Here we have calculated the mean nearest-neighbour distance, work function and density of states near the Fermi level for 17 films that contain carbon, using PBEsol as the method and the unnamed code as the program, and collected the results in a table.

```
crystal          crystal structure                    film  mean nearest-neighbour distance (Å)  work function (eV)  DOS within 0.2 eV of the Fermi level (states/eV per atom)
Ti4CO(110)                  I4_1md                   7.4 Å                                 2.05                3.33                                                       1.25
Hf4Ta6C5(11-20)                  –  8 Å, Hf at the surface                                 2.14                3.28                                                       0.88
Zr4Ta6C5(11-20)                  –  8 Å, Zr at the surface                                 2.14                3.15                                                       0.88
Nb2SbC(11-20)             P6_3/mmc                   5.0 Å                                 2.29                4.08                                                       0.69
Hf2SiC(100)                 Pmn2_1                   8.0 Å                                 2.26                4.05                                                       0.53
NbC(110)                 rock salt                   7.9 Å                                 2.14                3.85                                                       0.51
YNi2B2C(100)                I4/mmm                   5.3 Å                                 1.82                4.15                                                       0.51
Ta3Nb2C5(110)                    –  8 Å, Nb at the surface                                 2.14                3.85                                                       0.49
Ta2Nb3CN4(110)              I4/mmm                   8.8 Å                                 2.15                3.37                                                       0.47
TiTaC2(11-20)                 R-3m                   7.7 Å                                 2.11                3.99                                                       0.34
HfTa4C5(100)                  C2/m                  18.2 Å                                 2.16                4.45                                                       0.33
HfTiCN(11-20)                 R-3m                   7.8 Å                                 2.09                3.37                                                       0.32
LiC6(10-10)                 P6/mmm                  11.2 Å                                 1.51                5.51                                                       0.27
Si6GeC(11-20)                  R3m                   7.4 Å                                 2.17                4.94                                                       0.25
Si2GeC(11-20)                  R3m                   6.8 Å                                 2.05                4.61                                                       0.20
TiC(001)                 rock salt                   8.6 Å                                 2.10                4.50                                                       0.18
Hf2TiC3(110)                I4/mmm                   9.0 Å                                 2.19                4.15                                                       0.17
```

As a rule of thumb for this table, a higher density of states near the Fermi level mostly comes with a smaller work function, even if not every pair of crystals follows it. Not every pair follows the trend, however. Nb2SbC(11-20) has a higher density of states near the Fermi level than HfTiCN(11-20), with 0.69 states/eV per atom compared with 0.32 states/eV per atom, but its work function of 4.08 eV is larger than the 3.37 eV of HfTiCN(11-20). Likewise, Hf2SiC(100) and Ta2Nb3CN4(110) do not follow the pattern. With 0.53 states/eV per atom, Hf2SiC(100) has the higher density of states near the Fermi level, compared with 0.47 states/eV per atom for Ta2Nb3CN4(110), and yet the work function of Hf2SiC(100), which is 4.05 eV, is larger than that of Ta2Nb3CN4(110), which is 3.37 eV. If we sort the table by density of states near the Fermi level, Ti4CO(110) comes out on top with 1.25 states/eV per atom, and Hf2TiC3(110) sits at the bottom with 0.17 states/eV per atom.